## Worked example: density and mean nearest-neighbour distance for crystals of space group Cm that contain nitrogen

The density and mean nearest-neighbour distance of 12 crystals of space group Cm that contain nitrogen are given below. These values come from calculations with PBE in VASP 6.6.1. One column is not a calculated result. The mean atomic mass follows from the formula of each crystal.

<table>
<tr><th>crystal</th><th>density (g/cm³)</th><th>mean atomic mass (u)</th><th>mean nearest-neighbour distance (Å)</th></tr>
<tr><td>Hf5P2CN2</td><td>11.4</td><td>99.44</td><td>2.291</td></tr>
<tr><td>ZrHf5C3N3</td><td>12.1</td><td>88.48</td><td>2.285</td></tr>
<tr><td>Zr3Hf3CN5</td><td>10.2</td><td>74.27</td><td>2.276</td></tr>
<tr><td>AlIn5N6</td><td>6.3</td><td>57.09</td><td>2.084</td></tr>
<tr><td>GaInN2</td><td>6.4</td><td>53.14</td><td>2.024</td></tr>
<tr><td>AlIn2N3</td><td>5.9</td><td>49.77</td><td>2.017</td></tr>
<tr><td>Sc2GaIn3N6</td><td>6.7</td><td>49.01</td><td>2.223</td></tr>
<tr><td>Al3In5N8</td><td>5.8</td><td>47.94</td><td>1.987</td></tr>
<tr><td>Al2In3BN6</td><td>5.5</td><td>41.11</td><td>1.885</td></tr>
<tr><td>YAlGa2N4</td><td>4.9</td><td>38.92</td><td>1.971</td></tr>
<tr><td>Y2ScAlN4</td><td>5.0</td><td>38.22</td><td>2.155</td></tr>
<tr><td>Sc2Al3BN6</td><td>3.4</td><td>22.14</td><td>1.829</td></tr>
</table>

The largest mean nearest-neighbour distance in the table belongs to Hf5P2CN2, at 2.291 Å. The smallest belongs to Sc2Al3BN6, at 1.829 Å. Compare any two crystals in the table. In most cases, the one with the higher density also has the larger mean nearest-neighbour distance. An exception to the trend: AlIn2N3 has a higher density than Y2ScAlN4 (5.9 g/cm³ against 5.0 g/cm³), but a smaller mean nearest-neighbour distance (2.017 Å against 2.155 Å).